Calculated distance to the site's neighbours, maximum gap near the Fermi level and change in volume per atom of point defects in crystals that contain silicon

I calculated the distance to the site's neighbours, maximum gap near the Fermi level and change in volume per atom of 9 point defects in crystals that contain silicon with HSE06, using the unnamed plane-wave code, and the values are collected below.

| crystal | crystal structure | defect | mean distance to neighbours (Å) | max. gap near the Fermi level (eV) | change in volume (%) |
|---|---|---|---|---|---|
| SiO2 | Ibam | 2.08% Se | 2.21 | 5.5 | 2.82 |
| HfSiO4 | I4_1/amd | 12.5% V | 2.10 | 3.6 | −1.50 |
| SiS2 | I-42d | Sb-doped, cell of 24 atoms | 2.49 | 1.5 | 5.37 |
| Si2N2O | Cmc2_1 | Nb-doped, cell of 40 atoms | 1.95 | 2.6 | 2.56 |
| MgSiN2 | Pna2_1 | 12.5% Sb | 2.40 | 1.2 | 3.57 |
| WSi2 | P6_222 | 2.78% Sn | 2.70 | 0.4 | 1.25 |
| SiN2 | Pa-3 | Ni-doped, cell of 48 atoms | 1.91 | 3.7 | 0.25 |
| Cu2SiS3 | Cmc2_1 | Ag-doped, cell of 36 atoms | 2.51 | 2.5 | 1.65 |
| ZnSiP2 | I-42d | 10% Sn | 2.48 | 2.0 | 1.79 |

SiO2 with 2.08% Se has the largest maximum gap near the Fermi level in the table (5.5 eV), and WSi2 with 2.78% Sn has the smallest maximum gap near the Fermi level (0.4 eV). Broadly, the distance to the site's neighbours falls as the maximum gap near the Fermi level rises across the table, though not in every case. Compared with MgSiN2 with 12.5% Sb, Ag-doped Cu2SiS3 has a larger maximum gap near the Fermi level (2.5 eV against 1.2 eV) and still a distance to the site's neighbours that is larger (2.51 Å against 2.40 Å).